# Crystals of three elements: calculated formation energy and net spin moment per atom

Here we give the formation energy and net spin moment per atom for 9 crystals of three elements. These are calculated values, obtained with optB86b-vdW in VASP 6.6.1.

| crystal | structure | formation energy (eV/atom) | net moment per atom (μB) |
|---|---|---|---|
| Mn3CdTe4 | P-3m1 | -0.081 | 0.608 |
| VGe2Pb | P4/mmm | 0.491 | 0.393 |
| AlFe2W | I4/mmm | -0.258 | 0.000 |
| MnFePt6 | P4/mmm | -0.250 | 1.086 |
| FeNiGe | P6_3/mmc | -0.163 | 0.722 |
| RbCoF3 | P4/mmm | -2.303 | 0.000 |
| Ta2CoRu | P4/mmm | -0.197 | 0.257 |
| Cr2GaCo | Heusler | 0.192 | 1.353 |
| KCoF3 | P4/mmm | -2.312 | 0.000 |

There is a general trend for the net spin moment per atom and the formation energy to rise together, although it does not hold for every crystal. MnFePt6 goes against the trend when set beside VGe2Pb. Its net spin moment per atom is larger, 1.086 μB against 0.393 μB, while its formation energy is lower, -0.250 eV/atom against 0.491 eV/atom. At the two ends of the formation energy range stand VGe2Pb, at the top with 0.491 eV/atom, and KCoF3, at the bottom with -2.312 eV/atom.